Calculations with SCAN in VASP 6.6.1 yield the minimum direct gap, Young's modulus, elastic constant C33 and elastic constant C13 of 6 crystals of three elements, which the table collects.

| crystal | structure | minimum direct gap (eV) | Young's modulus (GPa) | C33 (GPa) | C13 (GPa) |
|---|---|---|---|---|---|
| YAlO3 | R32 | 4.9 | 220 | 235.4 | 128.32 |
| Ba3SeS2 | P-6m2 | 2.6 | 57 | 84.8 | 26.78 |
| Al4Sb3As | I-42m | 1.3 | 88 | 92.5 | 44.43 |
| Al3SbAs2 | P3m1 | 1.1 | 100 | 138.4 | 34.21 |
| Al2SbAs | P-4m2 | 1.0 | 95 | 100.0 | 47.42 |
| YAlN2 | P4/mmm | 0.8 | 337 | 354.7 | 104.87 |

Without a single exception, the crystals follow the same sequence in Young's modulus as in elastic constant C33. With 337 GPa, YAlN2 has the highest Young's modulus of all, while the Young's modulus of Ba3SeS2, 57 GPa, is the lowest in the table.